The following table contains calculated volume per atom, density and maximum zone-centre phonon frequency without LO shift for 9 crystals that contain zinc. All calculations used SevenNet-l3i5 and were run in SevenNet.

```
crystal      structure  volume per atom (Å³)  density (g/cm³)  max. phonon at Γ, no LO shift (cm⁻¹)
Cs2Zn3N2O       P6/mmm                  29.3             3.59                                759.24
LiZnB2           P-6m2                  10.3             3.80                               1589.66
Zn2Pb3Se2S3        R3m                  30.3             5.51                                269.25
CaZnSn2O6           R3                  12.9             5.64                                595.14
ZnCrSi              C2                  13.2             6.09                                357.24
HgZnTe2           P3m1                  33.2             6.53                                148.72
Zn13Cr            C2/m                  14.9             7.17                                267.37
ThZnSe3           Cmcm                  24.2             7.34                                218.11
Zn4Cu2AuPt        Pmmm                  14.4            11.29                                197.44
```

The values of maximum zone-centre phonon frequency without LO shift span the interval between 148.72 cm⁻¹, for HgZnTe2, and 1589.66 cm⁻¹, for LiZnB2. The maximum zone-centre phonon frequency without LO shift and the density are inversely correlated in this set: a higher maximum zone-centre phonon frequency without LO shift is mostly accompanied by a lower density. ThZnSe3 and HgZnTe2 provide a counterexample. The maximum zone-centre phonon frequency without LO shift of ThZnSe3 is higher (218.11 cm⁻¹ against 148.72 cm⁻¹), but the density of ThZnSe3 is higher (7.34 g/cm³ against 6.53 g/cm³).